**Crystals with the hcp structure: mean nearest-neighbour distance, lattice parameter c and Fermi velocity**

Below are mean nearest-neighbour distance, lattice parameter c and Fermi velocity for 6 crystals with the hcp structure. Every value comes from r2SCAN calculations done in the unnamed plane-wave code.

| crystal | mean nearest-neighbour distance (Å) | c (Å) | mean Fermi velocity (×10⁵ m/s) |
|---|---|---|---|
| Ti | 2.8721 | 4.6373 | 3.111 |
| Pt | 2.7332 | 4.7654 | 4.207 |
| Ir | 2.7155 | 4.4231 | 5.494 |
| Ru | 2.6402 | 4.2574 | 6.707 |
| Sn | 3.3459 | 5.4338 | 13.364 |
| Al | 2.8247 | 4.6391 | 15.339 |

Set side by side, mean nearest-neighbour distance and lattice parameter c mostly move in the same direction, a larger mean nearest-neighbour distance going with a larger lattice parameter c. Compared with Pt, Ti has a larger mean nearest-neighbour distance, 2.8721 Å against 2.7332 Å, and nevertheless a smaller lattice parameter c, 4.6373 Å against 4.7654 Å. At the top of the range sits Sn, with a mean nearest-neighbour distance of 3.3459 Å. Ru is at the bottom with 2.6402 Å.